### Computed substitution energy, density of states near the Fermi level and distance to the site's neighbours of point defects in crystals that contain titanium

Here are substitution energy, density of states near the Fermi level and distance to the site's neighbours for 19 point defects in crystals that contain titanium. The calculations used PBEsol and were carried out in the unnamed plane-wave code.

| crystal | crystal structure | defect | substitution energy (eV) | DOS within 0.4 eV of the Fermi level (states/eV per atom) | mean distance to neighbours (Å) |
|---|---|---|---|---|---|
| Ti3Al5Co4 | Pm | Hf-doped, cell of 24 atoms | 0.216 | 0.76 | 2.7329 |
| Ti6SiGe2 | P-62m | Sb-doped, cell of 54 atoms | 1.403 | 0.71 | 2.6718 |
| Ti5Se4 | I4/m | Cl-doped, cell of 27 atoms | 0.643 | 0.70 | 2.5453 |
| Ti5Si3 | P6_3/mcm | V-doped, cell of 48 atoms | 0.086 | 0.69 | 2.5468 |
| Ti3AlC | Pm-3m | In-doped, cell of 35 atoms | 0.038 | 0.67 | 2.9773 |
| TiAl4Mo | Amm2 | Ga-doped, cell of 36 atoms | 0.004 | 0.61 | 2.7992 |
| TiCrC2 | R-3m | Mo-doped, cell of 28 atoms | −0.187 | 0.51 | 2.1038 |
| TiAl2W3C2 | P3m1 | Mo-doped, cell of 32 atoms | −0.423 | 0.45 | 2.1228 |
| Ti2AlN | P6_3/mmc | Nb-doped, cell of 32 atoms | 0.815 | 0.43 | 2.1341 |
| TiN | I4/mmm | S-doped, +0.75% biaxial strain in the (001) plane, cell of 32 atoms | 2.877 | 0.41 | 2.3022 |
| TiV3O8 | C2/m | Bi-doped, cell of 36 atoms | 4.670 | 0.40 | 2.2479 |
| TiCrN2 | R-3m | Ta-doped, cell of 28 atoms | 1.510 | 0.39 | 2.1088 |
| ZrHfTi2Si4 | P-1 | In-doped, cell of 32 atoms | 1.982 | 0.39 | 2.7569 |
| Zr2Ti3N5 | R-3m | V-doped, cell of 40 atoms | 1.629 | 0.38 | 2.1246 |
| TiTaCN | R3m | S-doped, cell of 28 atoms | 1.273 | 0.38 | 2.3968 |
| HfTiGa4 | I-4m2 | Hg-doped, cell of 24 atoms | 0.718 | 0.37 | 2.8573 |
| ZrHfTi2Si8 | Cm | V-doped, cell of 24 atoms | 1.048 | 0.35 | 2.6274 |
| TiAl6Mo | C2/m | V-doped, cell of 48 atoms | 0.129 | 0.31 | 2.7606 |
| Hf4TiC5 | R-3m | Mn-doped, cell of 30 atoms | 3.592 | 0.19 | 2.2089 |

The substitution energies and the distances to the site's neighbours in this table are not clearly related. For the 5 crystals that contain nitrogen, the distance to the site's neighbours averages 2.2133 Å. For all others it averages 2.5685 Å. Defect energies use the pure elements as the reference for exchanged atoms. Every defect is neutral.